# Electron affinity, surface energy and mean nearest-neighbour distance of films with (110) faces

The table below lists the electron affinity, surface energy and mean nearest-neighbour distance of 11 films with (110) faces, all calculated with PBEsol+D3 in SIESTA.

```
crystal,crystal structure,film,electron affinity (eV),surface energy (J/m²),mean nearest-neighbour distance (Å)
RbCl(110),CsCl type,8.2 Å,0.47,0.394,3.336
Sn2IF3(110),Cmcm,4.1 Å,2.79,0.291,2.319
CdTe(110),zinc blende,9.2 Å,3.72,0.407,2.768
ZnF2(110),rutile,10.2 Å,4.57,0.854,1.982
ZnO(110),zinc blende,8.1 Å,4.36,1.602,1.921
In2Ge2O7(110),C2/m,5.3 Å,5.85,1.252,1.849
RbI(110),CsCl type,12.3 Å,1.43,0.275,3.748
AlAs(110),zinc blende,22.3 Å,4.37,1.010,2.454
ZnS(110),zinc blende,9.6 Å,3.42,0.842,2.291
GaCuSe2(110),I-42d,7.9 Å,3.86,0.702,2.379
Zn2CdO3(110),Cmc2_1,10.1 Å,4.87,1.434,1.969
```

The highest surface energy belongs to ZnO(110) (1.602 J/m²). The lowest surface energy belongs to RbI(110) (0.275 J/m²). On the whole, the electron affinity goes up with the surface energy: where the surface energy is higher, the electron affinity tends to be larger too. Not every pair fits. ZnO(110) has a surface energy of 1.602 J/m² and ZnF2(110) one of 0.854 J/m², so the surface energy of ZnO(110) is higher, but the electron affinity of ZnO(110) is smaller: 4.36 eV, compared with 4.57 eV for ZnF2(110). If we split the table, the 3 crystals that contain oxygen come to a mean surface energy of 1.429 J/m², compared with 0.597 J/m² for the others.